Calculations with LDA in SIESTA gave the formation energy and density of states near the Fermi level of 13 crystals that contain germanium, which are collected in the table.

| crystal | structure | formation energy (eV/atom) | DOS within 0.2 eV of the Fermi level (states/eV per atom) |
|---|---|---|---|
| Cu2GeTe3 | Imm2 | 0.0793 | 0.179 |
| NiPtSiGe | Pmc2_1 | -0.4800 | 0.249 |
| TiTaSi3Ge | C2 | -0.5572 | 0.253 |
| Au2GeTe3 | Imm2 | 0.1786 | 0.263 |
| Al4GeC2 | R3m | 0.1327 | 0.268 |
| CoPd3Si3Ge | Pm | -0.5642 | 0.285 |
| GaGe2BiSe5 | P3m1 | -0.3201 | 0.315 |
| Ni2PtSi4Ge | P2/m | -0.3286 | 0.329 |
| HfTiSi3Ge | C2 | -0.5876 | 0.332 |
| Al2GeTe4 | R-3m | -0.0855 | 0.461 |
| IrMoGe2 | P2_1 | -0.1639 | 0.652 |
| CoRuSiGe | P4mm | -0.2472 | 0.691 |
| TiGe | R-3m | 0.2803 | 0.921 |

In this table the formation energy and the density of states near the Fermi level show no clear relation.